# Calculated values of minimum direct gap and mean nearest-neighbour distance for crystals that contain zirconium

Using VASP, we computed the minimum direct gap and mean nearest-neighbour distance of 15 crystals that contain zirconium at the PW91 level. The results are listed in the table.

```
crystal            structure  minimum direct gap (eV)  mean nearest-neighbour distance (Å)
Ba3ZrPb2O9             P-3m1                     0.84                               2.3111
ZrGeO4                 P-4m2                     0.93                               1.9679
ZrPbSeO2              P4/mmm                     1.15                               2.3970
ZrSi3O8                 P2/m                     1.31                               1.8333
ZrSiO4                  Cmmm                     1.41                               1.8656
Ba2ZrTiO6             P4/mmm                     1.98                               2.1976
Ba3ZrTi2O9             P-3m1                     2.20                               2.1864
ZrHfSiO6                P3m1                     2.45                               2.0013
ZrTiPb2O6                R3m                     2.78                               2.0686
ZrTiPb2O6               P4mm                     2.89                               2.0484
PbZrO3                  Amm2                     2.91                               2.1139
BaZrO3      cubic perovskite                     3.37                               2.2923
BaSrZrSnO6             F-43m                     4.00                               2.2565
ZrO2                P4_2/nmc                     4.10                               2.0816
Li2ZrF6                P-31m                     6.80                               2.0405
```

Values of the mean nearest-neighbour distance span the interval between 1.8333 Å, found for ZrSi3O8, and 2.3970 Å, found for ZrPbSeO2. The minimum direct gap does not follow the mean nearest-neighbour distance in any clear way across the table. Although the mean nearest-neighbour distance is almost identical for ZrTiPb2O6 (P4mm) (2.0484 Å) and Li2ZrF6 (2.0405 Å), the minimum direct gap differs markedly, at 2.89 eV and 6.80 eV, respectively.